Crystals of space group F-43m: Young's modulus, transverse speed of sound and volume per atom

We calculated the Young's modulus, transverse speed of sound and volume per atom of 14 crystals of space group F-43m with CHGNet 0.3.0, using the chgnet package, and list them in the table.

\begin{tabular}{lrrr}
\hline
crystal & Young's modulus (GPa) & transverse speed of sound (km/s) & volume per atom (Å³) \\
\hline
NaLaTaAlO6 & 202.3 & 3.43 & 11.8 \\
Be5Pd & 126.0 & 3.21 & 9.0 \\
TiZn4SiO8 & 112.3 & 2.79 & 10.6 \\
Be5Pt & 127.5 & 2.50 & 8.9 \\
Be5Au & 92.1 & 2.20 & 9.6 \\
ZnCdCo4O8 & 75.9 & 2.10 & 10.4 \\
NaLuCo4O8 & 76.3 & 2.10 & 10.8 \\
CoCuRh4O8 & 78.9 & 2.03 & 11.4 \\
CaCdCo4O8 & 59.4 & 1.97 & 11.0 \\
CdCo4HgO8 & 48.6 & 1.55 & 11.0 \\
CsRbSiF6 & 13.9 & 1.22 & 19.1 \\
PtTeS & 28.0 & 1.14 & 24.9 \\
CsRbGeF6 & 12.7 & 1.13 & 20.2 \\
MoTeS & 9.2 & 0.71 & 22.4 \\
\hline
\end{tabular}

On the whole, the transverse speed of sound is higher where the Young's modulus is higher, although the rule is not strict. Not every pair fits, however. Compared with ZnCdCo4O8, CoCuRh4O8 has the higher Young's modulus, 78.9 GPa against 75.9 GPa, and still its transverse speed of sound of 2.03 km/s is lower than the 2.10 km/s of ZnCdCo4O8. The highest Young's modulus belongs to NaLaTaAlO6 (202.3 GPa) and the lowest to MoTeS (9.2 GPa). The mean Young's modulus is 115.2 GPa for the 3 crystals that contain beryllium and 65.2 GPa for those that do not.